## Calculated density and lattice parameter a of crystals of space group P-4m2 that contain arsenic

We calculated the density and lattice parameter a of 11 crystals of space group P-4m2 that contain arsenic. The method was PET-MAD-S 1.6+D3(BJ), and the program was UPET. The results are in the table. Unlike the other columns, the mean atomic mass was not computed. It was derived from the formula.

| crystal | density (g/cm³) | a (Å) | mean atomic mass (u) |
|---|---|---|---|
| Al2AsP | 3.1 | 3.92 | 40.0 |
| AlBAs2 | 4.4 | 3.65 | 46.9 |
| In4SbAsP2 | 5.3 | 4.29 | 89.7 |
| Ga2AsP | 4.8 | 3.91 | 61.3 |
| Ga2SbAs | 5.5 | 4.14 | 84.0 |
| GaInAs2 | 5.5 | 4.13 | 83.6 |
| GaIn2As2P | 5.3 | 4.13 | 80.0 |
| Li2Zn2AsP | 4.4 | 4.07 | 41.8 |
| GaAlAs2 | 4.5 | 4.00 | 61.6 |
| GaIn5As6 | 5.6 | 4.23 | 91.1 |
| AlInAs2 | 4.8 | 4.13 | 72.9 |

- In4SbAsP2 had the largest lattice parameter a in the table, 4.29 Å. AlBAs2 had the smallest, 3.65 Å.
- Lattice parameter a and mean atomic mass tended to rise together. A larger lattice parameter a usually came with a higher mean atomic mass.
- The tendency failed for Al2AsP and AlBAs2. Al2AsP had a larger lattice parameter a (3.92 Å against 3.65 Å). But its mean atomic mass of 40.0 u was lower than the 46.9 u of AlBAs2.
- The mean lattice parameter a was 4.18 Å for the 5 crystals that contain indium. It was 3.95 Å for all other crystals.

Whether each crystal can be made was not settled by these calculations. Some are paper crystals only.